Here 13 films with (100) faces that contain oxygen are compared by their electron affinity and band gap, each value calculated with PBE+D3 as implemented in CP2K 2026.2. All geometries come from an earlier relaxation with PBEsol.

```
crystal        crystal structure    film  electron affinity (eV)  band gap (eV)
Al2O3(100)                  C2/m  11.5 Å                     2.7            4.4
SiO2(100)               I4_1/amd   5.3 Å                     2.8            4.0
Li2GeO3(100)              Cmc2_1   9.6 Å                     2.5            3.8
AlGaO3(100)                 C2/m  17.5 Å                     3.7            3.2
CdSO4(100)                Pmn2_1  13.0 Å                     4.6            3.0
SnPbOF2(100)                Pmmn   8.0 Å                     3.2            2.7
Ga2O3(100)                  C2/m  17.9 Å                     4.8            2.2
Mg5Zn2O7(100)               C2/m   9.4 Å                     2.5            2.0
GeO2(100)                 rutile  13.3 Å                     6.4            1.9
SiGeO4(100)               Pmn2_1   8.3 Å                     5.7            1.1
LaBiSe2O(100)             P4/nmm   4.1 Å                     4.3            1.0
BaPbO3(100)               I4/mcm   6.0 Å                     4.7            0.8
GeSnO4(100)                 Cmmm  12.9 Å                     7.1            0.7
```

If the rows are compared pairwise, the one with the larger band gap usually has the smaller electron affinity. Compare AlGaO3(100) with Mg5Zn2O7(100). With 3.2 eV against 2.0 eV, AlGaO3(100) has the larger band gap, and still its electron affinity is larger: 3.7 eV against 2.5 eV. Splitting the table helps. For the 4 crystals that contain germanium, the mean electron affinity is 5.4 eV, and for the remaining ones it is 3.7 eV.